# Computed values: outward shift of the neighbours and defect formation energy of point defects in crystals that contain iron

Below are the outward shift of the neighbours and defect formation energy of 15 point defects in crystals that contain iron. We calculated them with PBEsol, using VASP.

| crystal | crystal structure | defect | mean outward shift of neighbours (Å) | defect formation energy (eV) |
|---|---|---|---|---|
| FeNiB2 | Amm2 | Fe-on-Ni antisite, cell of 24 atoms | -0.03 | -0.4 |
| FeNi6Sb | P4/mmm | Sb-on-Fe antisite, cell of 32 atoms | 0.07 | -0.3 |
| FeCo2Si | Heusler | Fe vacancy, cell of 31 atoms | 0.00 | 0.4 |
| Fe4SbAs | P4mm | Sb-on-As antisite, cell of 24 atoms | 0.08 | 0.4 |
| NaFeAs | P4/nmm | Na vacancy, cell of 23 atoms | -0.01 | 0.9 |
| Al3FeCo2Ni2 | I4mm | Co-on-Al antisite (site 1 of 3), cell of 32 atoms | -0.01 | 1.5 |
| TaFe2 | cubic Laves | Ta-on-Fe antisite, cell of 24 atoms | 0.06 | 1.7 |
| LiFeP | P4/nmm | Fe vacancy, cell of 23 atoms | -0.03 | 1.7 |
| Zr2Fe | I4/mcm | Fe vacancy, cell of 23 atoms | 0.02 | 1.7 |
| FeRuS4 | P2/m | Ru vacancy, +1.5% biaxial strain in the (010) plane, cell of 23 atoms | 0.03 | 2.8 |
| FeBO3 | R-3c | Fe vacancy, cell of 39 atoms | 0.23 | 4.1 |
| NaFeO2 | P4_12_12 | Fe vacancy, cell of 31 atoms | 0.37 | 4.4 |
| LaFe4P12 | Im-3 | La-on-Fe antisite, cell of 34 atoms | 0.39 | 4.9 |
| Mg3FeF8 | Cmmm | F vacancy (site 2 of 3), cell of 23 atoms | 0.24 | 6.5 |
| NbFeSb | half-Heusler | Sb-on-Fe antisite, cell of 24 atoms | 0.20 | 8.0 |

The highest defect formation energy belongs to the Sb-on-Fe antisite in NbFeSb, with 8.0 eV. The lowest defect formation energy belongs to the Fe-on-Ni antisite in FeNiB2, with -0.4 eV. Here defect formation energy and outward shift of the neighbours mostly rise together. A higher defect formation energy usually comes with a larger outward shift of the neighbours.

The Fe vacancy in LiFeP is an exception. Its defect formation energy is higher than that of the Sb-on-Fe antisite in FeNi6Sb (1.7 eV against -0.3 eV). Yet its outward shift of the neighbours is smaller: -0.03 Å against 0.07 Å. The same happens with the Fe vacancy in Zr2Fe and the Sb-on-As antisite in Fe4SbAs. Of the two, the Fe vacancy in Zr2Fe has the higher defect formation energy: 1.7 eV as against 0.4 eV. But the outward shift of the neighbours of the Fe vacancy in Zr2Fe is smaller than that of the Sb-on-As antisite in Fe4SbAs, at 0.02 Å as against 0.08 Å. Take the averages. The 3 crystals that contain nickel come to 0.3 eV in defect formation energy, and the rest to 3.1 eV.